Crystals of space group I4_1md: maximum zone-centre phonon frequency without LO shift and minimum optical phonon frequency

For 9 crystals of space group I4_1md, maximum zone-centre phonon frequency without LO shift and minimum optical phonon frequency were calculated with PBE using GPAW 26.7.0 and are tabulated below. The formula alone gives the mean atomic mass. It is not a calculated result.

```
crystal  mean atomic mass (u)  max. phonon at Γ, no LO shift (cm⁻¹)  min. optical phonon at Γ (cm⁻¹)
MoP                      63.5                                   426                            146.6
TaAs                    127.9                                   250                            117.7
TaP                     106.0                                   401                            139.5
WP                      107.4                                   440                            113.0
LaAlSi                   64.7                                   412                            107.2
NbN                      53.5                                   574                            216.7
NbP                      61.9                                   381                            179.9
NbAs                     83.9                                   258                            142.6
NbBi                    150.9                                   201                             83.5
```

Of all entries, NbN has the highest minimum optical phonon frequency and NbBi the lowest minimum optical phonon frequency, at 216.7 cm⁻¹ and 83.5 cm⁻¹. As the minimum optical phonon frequency rises, the mean atomic mass mostly falls. TaAs is an exception: its minimum optical phonon frequency is higher than that of LaAlSi (117.7 cm⁻¹ against 107.2 cm⁻¹), yet its mean atomic mass is higher (127.9 u against 64.7 u). With only one element changing down its group, the minimum optical phonon frequency decreases throughout: NbN 216.7 cm⁻¹, NbP 179.9 cm⁻¹, NbAs 142.6 cm⁻¹.